## Computed work function and density of states near the Fermi level of films that contain tin

The following data cover 9 films that contain tin. For each, the table gives the work function and density of states near the Fermi level, calculated with PBEsol in Quantum ESPRESSO 7.5.

\begin{tabular}{lrrrr}
\hline
crystal & crystal structure & film & work function (eV) & DOS within 0.2 eV of the Fermi level (states/eV per atom) \\
\hline
Cs2BaZn6Sn6(100) & – & 7 Å, Cs at the surface & 3.569 & 0.481 \\
Sr2SnSbP2(100) & – & 9 Å, Sb at the surface & 3.686 & 0.450 \\
Mg2Sn(110) & antifluorite & 7.1 Å & 4.160 & 0.245 \\
CdNiSn2(10-10) & – & 7 Å, Sn at the surface & 4.214 & 0.575 \\
Li2CdGe2Sn(11-20) & R3m & 6.7 Å & 4.221 & 0.412 \\
GeSn2Pb3(010) & Imm2 & 20.9 Å & 4.270 & 0.281 \\
CoAg2Sn2(11-20) & P-6m2 & 8.8 Å & 4.489 & 0.639 \\
CuSnO2(100) & P4/nmm & 5.7 Å & 4.758 & 0.397 \\
NiCu2Sn(100) & Pmmn & 8.6 Å & 4.766 & 0.493 \\
\hline
\end{tabular}

Of the crystals listed, CoAg2Sn2(11-20) has the highest density of states near the Fermi level, at 0.639 states/eV per atom, and Mg2Sn(110) has the lowest density of states near the Fermi level, at 0.245 states/eV per atom. Knowing the work function of a crystal here tells one little about its density of states near the Fermi level. CdNiSn2(10-10) and Li2CdGe2Sn(11-20) have nearly the same work function (4.214 eV and 4.221 eV), but clearly different densities of states near the Fermi level: 0.575 states/eV per atom and 0.412 states/eV per atom.